# Table of gap between filled and empty levels and maximum atomic spin moment: point defects in crystals that contain oxygen

Values: gap between filled and empty levels and maximum atomic spin moment of 8 point defects in crystals that contain oxygen, obtained from PBEsol calculations run in CP2K. All structures had been relaxed with r2SCAN first.

| crystal | crystal structure | defect | gap between filled and empty levels (eV) | max. spin moment of an atom (μB) |
|---|---|---|---|---|
| CaV2O6 | C2/m | Sn-doped, cell of 27 atoms | 0.31 | 0.894 |
| Li3PO4 | Pmn2_1 | 8.33% Mn | 0.06 | 4.168 |
| Al2SiO5 | P-1 | Zn-doped, cell of 32 atoms | 0.03 | 0.322 |
| Ba3HfTi2O9 | Amm2 | 11.1% N | 0.00 | 0.884 |
| Na2CdSiO4 | C222_1 | Ga-doped, cell of 32 atoms | 0.00 | 0.172 |
| LaNbO4 | I4_1/a | Hf-doped, cell of 48 atoms | 0.00 | 0.123 |
| HfTi2VO8 | Pm | O vacancy (site 8 of 8), cell of 23 atoms | 0.23 | 1.028 |
| CaGe2O5 | Pbam | Ga-doped, cell of 32 atoms | 0.05 | 0.227 |

The gap between filled and empty levels mostly rises with the maximum atomic spin moment: a larger maximum atomic spin moment tends to come with a larger gap between filled and empty levels. Li3PO4 with 8.33% Mn goes against this: its maximum atomic spin moment is larger than that of Sn-doped CaV2O6 (4.168 μB against 0.894 μB), yet its gap between filled and empty levels is smaller (0.06 eV against 0.31 eV). The maximum atomic spin moment hardly separates Sn-doped CaV2O6 (0.894 μB) from Ba3HfTi2O9 with 11.1% N (0.884 μB), but the gap between filled and empty levels does: 0.31 eV against 0.00 eV.